For 10 crystals that contain gallium, the band gap, density and mean nearest-neighbour distance were calculated with r2SCAN+rVV10 in the unnamed plane-wave code and are given in the table. The mean atomic mass is given by the composition and needs no calculation.

| crystal | mean atomic mass (u) | band gap (eV) | density (g/cm³) | mean nearest-neighbour distance (Å) |
|---|---|---|---|---|
| GaBi (rock salt) | 139.4 | 0.0 | 9.012 | 2.95 |
| GaSb (rock salt) | 95.7 | 0.0 | 6.822 | 2.86 |
| GaIn6As7 (R3) | 91.6 | 0.2 | 5.588 | 2.57 |
| GaAs (rock salt) | 72.3 | 0.0 | 6.428 | 2.65 |
| GaIn6P7 (R3) | 69.7 | 1.2 | 4.697 | 2.48 |
| MnGa4 (Im-3m) | 66.8 | 0.0 | 6.564 | 2.39 |
| GaP (rock salt) | 50.3 | 0.0 | 5.031 | 2.55 |
| La2ScGaO6 (C2/m) | 48.8 | 4.5 | 6.538 | 2.07 |
| GaN (rock salt) | 41.9 | 1.2 | 7.455 | 2.10 |
| ScGa3C3 (P6_3/mmc) | 41.5 | 0.6 | 5.741 | 2.08 |

Crystals with a higher mean atomic mass tend to have a larger mean nearest-neighbour distance. An exception appears when GaIn6As7 is compared with GaAs. With a mean atomic mass of 91.6 u against 72.3 u, GaIn6As7 has the higher mean atomic mass, while its mean nearest-neighbour distance (2.57 Å) is smaller than that of GaAs (2.65 Å).

Along the series GaN 2.10 Å, GaP 2.55 Å, GaAs 2.65 Å, GaSb 2.86 Å, GaBi 2.95 Å, each step down the group raises the mean nearest-neighbour distance. GaBi has the largest mean nearest-neighbour distance in the set, 2.95 Å, while La2ScGaO6 has the smallest mean nearest-neighbour distance, 2.07 Å.